# Crystals of space group P2/m that contain iodine: formation energy, density, lattice parameter c and lattice parameter b

The table lists the formation energy, density, lattice parameter c and lattice parameter b of 7 crystals of space group P2/m that contain iodine, calculated with PBEsol in GPAW 26.7.0.

<table>
<tr><th>crystal</th><th>formation energy (eV/atom)</th><th>density (g/cm³)</th><th>c (Å)</th><th>b (Å)</th></tr>
<tr><td>MgInTe2I</td><td>-0.4430</td><td>5.39</td><td>8.9231</td><td>4.1452</td></tr>
<tr><td>NaMgHI2</td><td>-0.9037</td><td>3.92</td><td>8.1264</td><td>4.0753</td></tr>
<tr><td>Na3Li3I2Cl4</td><td>-1.6688</td><td>3.00</td><td>9.6915</td><td>3.9958</td></tr>
<tr><td>MgInSe2I</td><td>-0.6518</td><td>4.97</td><td>8.1589</td><td>3.9213</td></tr>
<tr><td>VCuI2F</td><td>-0.7702</td><td>5.62</td><td>7.6693</td><td>3.8616</td></tr>
<tr><td>MgInS2I</td><td>-0.7289</td><td>4.19</td><td>7.6523</td><td>3.7888</td></tr>
<tr><td>MnGaSe2I</td><td>-0.2062</td><td>5.33</td><td>7.8890</td><td>3.7183</td></tr>
</table>

In most cases, the crystals with the larger lattice parameter b also have the larger lattice parameter c. A departure from this pattern appears for MgInTe2I and Na3Li3I2Cl4. The lattice parameter b is larger for MgInTe2I (4.1452 Å) than for Na3Li3I2Cl4 (3.9958 Å), yet the lattice parameter c is smaller for MgInTe2I (8.9231 Å) than for Na3Li3I2Cl4 (9.6915 Å). Of all crystals listed, MgInTe2I has the largest lattice parameter b (4.1452 Å), while MnGaSe2I has the smallest lattice parameter b (3.7183 Å).